Table of band gaps: crystals that contain magnesium

Listed here are the band gaps of 10 crystals that contain magnesium, as obtained from PW91 calculations run in FLEUR MaX-R8.1. Structural relaxation was done beforehand, with PBEsol. Unlike the other columns, the mean atomic mass is taken from the formula, not from the calculations.

```
crystal	structure	mean atomic mass (u)	band gap (eV)
MgSiO3	Pnma	20	5.9
Mg3ZnSi2O8	R-3m	23	3.7
Mg3ZnO4	P4/mmm	25	2.7
Mg2TaAlO6	Fm-3m	35	1.7
MgZnO2	P4/mmm	30	1.7
MgZn3O4	P3m1	36	1.3
Mg2CuO3	Immm	27	0.0
Mg2Sb	antifluorite	57	0.0
Mg6SnSb	Amm2	48	0.0
MgAg2	Cmcm	80	0.0
```

On the whole, a higher mean atomic mass goes together with a smaller band gap in this table. The tendency does not hold for MgZn3O4 and Mg2CuO3. With 36 u against 27 u, MgZn3O4 has the higher mean atomic mass, but with 1.3 eV against 0.0 eV, its band gap is larger. Averaged over the 7 crystals that contain oxygen, the band gap is 2.4 eV. The remaining crystals give a mean of 0.0 eV.